# Crystals that contain sulfur: calculated density of states near the Fermi level, formation energy and volume per atom

Calculated values of the density of states near the Fermi level, formation energy and volume per atom are reported here for 14 crystals that contain sulfur. All calculations were carried out in VASP at the r2SCAN+D3(BJ) level.

| crystal | DOS within 0.2 eV of the Fermi level (states/eV per atom) | formation energy (eV/atom) | volume per atom (Å³) |
|---|---|---|---|
| TiMoS4 (P-6m2) | 0.27 | -1.216 | 18.430 |
| ReSeS (R3m) | 0.91 | -0.259 | 18.660 |
| TaMoS4 (P-6m2) | 0.39 | -1.140 | 18.665 |
| TaPt2S6 (C2/m) | 0.50 | -0.669 | 19.397 |
| TaNbS4 (P-6m2) | 0.82 | -1.262 | 19.529 |
| MoSnS4 (Cm) | 0.29 | -0.459 | 20.431 |
| Pt2Se3S (Pm) | 0.07 | -0.453 | 20.439 |
| TiTaSnS6 (P3m1) | 0.27 | -1.103 | 20.448 |
| TiWSe3S (P3m1) | 0.31 | -0.950 | 20.510 |
| VP2S6 (R3) | 0.33 | -0.560 | 20.846 |
| PdPtTe2S2 (Pm) | 0.14 | -0.380 | 21.053 |
| ReTeS (P-6m2) | 0.81 | -0.065 | 21.173 |
| TiSnSe3S (Pm) | 0.23 | -0.858 | 23.591 |
| TaPtTe2S2 (P2/m) | 0.60 | -0.532 | 24.083 |

For ReSeS a density of states near the Fermi level of 0.91 states/eV per atom was obtained, the highest in the set, and for Pt2Se3S one of 0.07 states/eV per atom, the lowest. The volume per atom does not follow the density of states near the Fermi level in any clear way here.